### Crystals that contain cobalt: shear modulus and formation energy

The table lists shear modulus and formation energy for 6 crystals that contain cobalt, calculated with optB88-vdW in SIESTA.

| crystal | structure | shear modulus (GPa) | formation energy (eV/atom) |
|---|---|---|---|
| AlCo | CsCl type | 104.2 | −0.6137 |
| CoSi2 | fluorite | 62.1 | −0.3586 |
| Al3Co | Cu3Au type | 55.0 | −0.2030 |
| AlCo3 | Cu3Au type | 41.3 | −0.1882 |
| FeCoNiPt | Pmmm | 101.3 | −0.1319 |
| Ti2Co | antifluorite | 13.3 | −0.1077 |

In most pairs of crystals, the one with the higher formation energy has the lower shear modulus. Compare FeCoNiPt and Al3Co: formation energy is −0.1319 eV/atom and −0.2030 eV/atom, shear modulus is 101.3 GPa and 55.0 GPa. So FeCoNiPt has the higher formation energy but the higher shear modulus. Ti2Co has the highest formation energy, −0.1077 eV/atom. AlCo has the lowest, −0.6137 eV/atom.